**Table: density of states near the Fermi level and surface energy of films with (110) faces**

For 20 films with (110) faces, the density of states near the Fermi level and surface energy were calculated with r2SCAN using the unnamed plane-wave code. The results are tabulated below.

```
crystal	crystal structure	film	DOS within 0.2 eV of the Fermi level (states/eV per atom)	surface energy (J/m²)
ZrN(110)	rock salt	9.7 Å	0.4	2.8
MnRhSb(110)	half-Heusler	8.5 Å	0.6	1.2
CoSi2(110)	fluorite	9.4 Å	0.5	2.0
TaAlCu2(110)	P4/mmm	10.1 Å	0.6	2.0
InN(110)	rock salt	16.5 Å	0.1	1.8
Nb8In(110)	I4/mmm	6.9 Å	1.4	2.6
TiVC2(110)	P4/mmm	4.2 Å	0.4	1.7
MgNbPt2(110)	P4/mmm	6.1 Å	0.5	2.0
NbN(110)	zinc blende	11.8 Å	0.5	0.6
TaAlCo2(110)	Heusler	6.2 Å	0.6	2.8
Ti(110)	fcc	17.2 Å	1.4	2.0
TaMoN(110)	P4/nmm	8.7 Å	0.4	2.6
Li(110)	bcc	4.9 Å	0.5	0.5
V(110)	bcc	10.5 Å	1.5	2.6
PaSO(110)	half-Heusler	4.2 Å	1.7	-0.1
VRu(110)	CsCl type	12.6 Å	1.3	2.5
Y4HfN5(110)	I4/m	21.3 Å	0.2	1.9
Al3Ag(110)	P2/c	14.3 Å	0.3	1.0
Mo(110)	bcc	11.1 Å	0.7	3.1
Th(110)	fcc	10.5 Å	1.7	1.4
```

The surface energy ranged from -0.1 J/m² for PaSO(110) up to 3.1 J/m² for Mo(110). The surface energy and the density of states near the Fermi level did not follow each other in any clear way here.